### On the Fermi velocity, formation energy and density of states at the Fermi level of crystals that contain antimony

Calculations with PBE in GPAW 26.7.0 provide the Fermi velocity, formation energy and density of states at the Fermi level of the 7 crystals that contain antimony gathered in the table below.

```
crystal,mean Fermi velocity (×10⁵ m/s),formation energy (eV/atom),DOS at the Fermi level (states/eV per atom)
GeSb (rock salt),13.995,0.139,0.53
VWSb2 (P-3m1),2.870,0.324,0.85
InSb (Immm),11.724,0.005,0.42
WMoSb2 (P-3m1),3.777,0.439,0.47
GeSb (NiAs type),8.384,0.168,0.44
GeSb (P4/mmm),11.777,0.227,0.53
MnWSb2 (P-3m1),1.760,0.398,1.36
```

Among these crystals the Fermi velocity is highest for GeSb (rock salt), at 13.995 ×10⁵ m/s, and lowest for MnWSb2, at 1.760 ×10⁵ m/s. A tendency can be seen between the two properties, in that a higher formation energy usually comes with a lower Fermi velocity.

Compare GeSb (rock salt) and InSb. Although the formation energy of GeSb (rock salt) is higher (0.139 eV/atom against 0.005 eV/atom), its Fermi velocity (13.995 ×10⁵ m/s) is higher than the 11.724 ×10⁵ m/s of InSb. Averaged over the 3 crystals that contain tungsten, the Fermi velocity comes to 2.802 ×10⁵ m/s, compared with 11.470 ×10⁵ m/s for the remainder.